Below are longitudinal speed of sound, Young's modulus and mean nearest-neighbour distance of 16 crystals that contain palladium. All values come from EAM calculations run in LAMMPS 22 Jul 2025. These calculations do not show whether all of these crystals can be made, and some exist only on paper.

```
crystal       structure  longitudinal speed of sound (km/s)  Young's modulus (GPa)  mean nearest-neighbour distance (Å)
FeCoNi8PdPt          Pm                                5.00                  173.6                                 2.47
NiPd               Imma                                4.61                  133.9                                 2.63
Co2PdPt          P2_1/m                                4.73                  165.5                                 2.55
CoNi3Pd2           Amm2                                4.80                  146.8                                 2.53
FePd               C2/m                                4.93                  143.8                                 2.57
Ag3Pd        Cu3Au type                                3.84                   99.2                                 2.85
Fe2CoPd            Cmmm                                4.94                  135.9                                 2.60
NiAg2Pd            Pmmm                                4.35                  113.2                                 2.74
CoPd5              C2/m                                4.94                  159.1                                 2.70
Fe3NiPdPt          P3m1                                4.87                  171.4                                 2.44
AgPd             P4/mmm                                4.18                  109.5                                 2.79
Co3Pd2            P-3m1                                5.12                  160.8                                 2.55
Ni12Pd2Pt          C2/m                                5.01                  175.8                                 2.50
FeCo2Pd            C2/m                                5.11                  140.1                                 2.51
Fe2Ni5Pd4Pt          Pm                                4.49                  131.5                                 2.56
Co5Pd               R32                                5.27                  154.5                                 2.53
```

Co5Pd has the highest longitudinal speed of sound (5.27 km/s), Ag3Pd the lowest (3.84 km/s). The Young's modulus and the longitudinal speed of sound tend to rise together, with some exceptions. Co2PdPt and FeCo2Pd run against this: Co2PdPt has the higher Young's modulus (165.5 GPa against 140.1 GPa), yet its longitudinal speed of sound is lower, 4.73 km/s against 5.11 km/s. The mean longitudinal speed of sound is 4.12 km/s among the 3 crystals that contain silver and 4.91 km/s among the rest.